For 17 crystals that contain tellurium, the Debye temperature, formation energy and minimum optical phonon frequency were calculated with PET-MAD-S 1.6 in UPET, and the results are collected below. The mean atomic mass listed here follows from the formula and is not an outcome of the calculations.

```
crystal             elastic Debye temperature (K)  formation energy (eV/atom)  min. optical phonon at Γ (cm⁻¹)  mean atomic mass (u)
TiTl2CdTe4 (I-42m)                          132.8                      -0.584                            12.31                   135
MgHfCu2Te4 (I-4)                            146.1                      -0.523                            44.78                   105
ZnHg2Te3 (I-4m2)                            153.9                      -0.331                            22.47                   142
Pb8Te7Se (C2/m)                             162.7                      -0.542                            22.06                   164
SnPb3Te4 (C2/m)                             168.0                      -0.464                            28.84                   156
MgZnHgTe3 (P3m1)                            173.3                      -0.612                            24.27                   112
TaNbTe8 (P422)                              173.7                      -0.333                            61.64                   129
Rb2YTe2F (Cmmm)                             180.3                      -1.850                          -180.62                    89
HfSnTe2S2 (Imma)                            198.0                      -0.791                            43.39                   103
Zn4Te3Se (I-42m)                            234.5                      -0.653                            63.49                    90
Sn4TeSe2S5 (Cm)                             243.1                      -0.429                            53.82                    77
Zn5Te3Se2 (R3m)                             245.5                      -0.681                            34.12                    87
Zn3Te2S (Cm)                                251.6                      -0.685                            50.55                    81
MgSnTeSe (P4/mmm)                           255.8                      -0.698                          -108.10                    87
Mg6TeSe3S2 (Pm)                             273.9                      -1.453                            46.84                    48
Zn4TeS3 (Cm)                                304.2                      -0.854                            56.02                    61
Ca3TeC (Pm-3m)                              390.1                      -0.747                            87.24                    52
```

Crystals with a higher mean atomic mass tend to have a lower Debye temperature. One exception is Pb8Te7Se, which has a higher mean atomic mass than TiTl2CdTe4 (164 u against 135 u) but a higher Debye temperature (162.7 K against 132.8 K). Of the crystals in the table, Ca3TeC has the highest Debye temperature, at 390.1 K, while TiTl2CdTe4 has the lowest, at 132.8 K. The phonon frequencies are listed in the table, where an imaginary frequency appears as a negative value. A structure with such a value is not stable in this form.